The table below lists the distance to the site's neighbours and change in volume per atom of 8 point defects in crystals that contain carbon, calculated at the r2SCAN level with the unnamed code.

```
crystal    crystal structure                      defect  mean distance to neighbours (Å)  change in volume (%)
MoSi7C8                  R3m                    3.57% Ga                           1.9986                   0.5
Si4Ge4PbC               Imm2                      25% Sb                           2.5542                  11.3
Ti8C5                   R-3m  Si-doped, cell of 26 atoms                           2.3147                   3.8
TaC                rock salt  As-doped, cell of 54 atoms                           2.1946                   0.1
Si7Ge2C                   Cm  Al-doped, cell of 40 atoms                           2.3993                   0.3
MoSiC2                  P3m1                      25% Nb                           2.1113                   1.4
Si3Ge2C                   Cm                    8.33% As                           2.3899                   0.2
SiC                      R3m  In-doped, cell of 40 atoms                           2.1246                   2.5
```

Of all entries, Si4Ge4PbC with 25% Sb shows the largest distance to the site's neighbours, 2.5542 Å, and MoSi7C8 with 3.57% Ga the smallest, 1.9986 Å. Within this table, the change in volume per atom and the distance to the site's neighbours show no clear relation to each other.